Maximum atomic spin moment and work function for a set of films that contain manganese

Each of the 10 films that contain manganese in the table was calculated with revPBE using SIESTA, and the columns give their maximum atomic spin moment and work function. The crystal structures used here had been relaxed beforehand with PBEsol.

\begin{tabular}{lrrrr}
\hline
crystal & crystal structure & film & max. spin moment of an atom (μB) & work function (eV) \\
\hline
MnCdTe2(11-20) & P-3m1 & 6.2 Å & 4.535 & 4.635 \\
CsMn2P2(101) & I4/mmm & 7.3 Å & 3.119 & 3.400 \\
VMn2CrAs4(010) & – & 12 Å, V at the surface & 2.029 & 2.976 \\
MnCrAs2(010) & – & 12 Å, Cr at the surface & 3.157 & 3.280 \\
MnNi(110) & CsCl type & 12.2 Å & 3.757 & 4.274 \\
Mn6Fe9Pt5(111) & – & 11 Å, Mn at the surface & 3.631 & 4.422 \\
MnCoNiPd(110) & Pmm2 & 4.2 Å & 3.938 & 4.499 \\
Mn2ZnAl(110) & P4/mmm & 3.8 Å & 3.427 & 3.985 \\
Mn2CrFeAs4(010) & – & 12 Å, Fe at the surface & 2.325 & 3.397 \\
Mn2CoNiP2(010) & P2\_1/m & 3.4 Å & 3.183 & 4.243 \\
\hline
\end{tabular}

The maximum atomic spin moment and the work function go roughly hand in hand: a larger maximum atomic spin moment usually comes with a larger work function. An exception is found in MnCrAs2(010) and CsMn2P2(101), where the crystal with the larger maximum atomic spin moment, MnCrAs2(010) (3.157 μB against 3.119 μB), has the smaller work function, 3.280 eV against 3.400 eV. The work function ranges from 2.976 eV for VMn2CrAs4(010) to 4.635 eV for MnCdTe2(11-20).